# Crystals of space group P3m1: net spin moment per atom, density and lattice parameter a

The table below lists the net spin moment per atom, density and lattice parameter a of 10 crystals of space group P3m1, calculated with PBE+D3(BJ) in GPAW. The mean atomic mass is not a result of the calculations but follows directly from the formula.

```
crystal	net moment per atom (μB)	density (g/cm³)	a (Å)	mean atomic mass (u)
ReWTeSe3	0.08	10.0	3.28	122.4
Ta2ReMoSe8	0.04	8.6	3.37	106.3
Re2W2Se3S5	0.07	8.6	3.23	94.8
VW2MoSe8	0.07	8.1	3.28	95.5
HfVPtSe6	0.13	7.8	3.64	99.8
HfTiVTe6	0.13	7.5	3.73	115.9
V2Re2TeS7	0.10	6.7	3.17	68.9
Zr2VTe3Se3	0.13	6.4	3.69	94.8
VMo3Se4S4	0.07	5.9	3.21	65.2
V2Mo2TeS7	0.12	5.1	3.19	53.8
```

HfTiVTe6 shows the largest lattice parameter a in the table (3.73 Å), while the smallest belongs to V2Re2TeS7 (3.17 Å). The lattice parameter a and the mean atomic mass tend to rise together: a larger lattice parameter a usually comes with a higher mean atomic mass.

For Zr2VTe3Se3 (lattice parameter a 3.69 Å, mean atomic mass 94.8 u) and ReWTeSe3 (lattice parameter a 3.28 Å, mean atomic mass 122.4 u), the tendency fails: the larger lattice parameter a belongs to Zr2VTe3Se3, yet its mean atomic mass is lower. Re2W2Se3S5 and VMo3Se4S4 differ little in lattice parameter a (3.23 Å and 3.21 Å) but clearly in mean atomic mass (94.8 u and 65.2 u).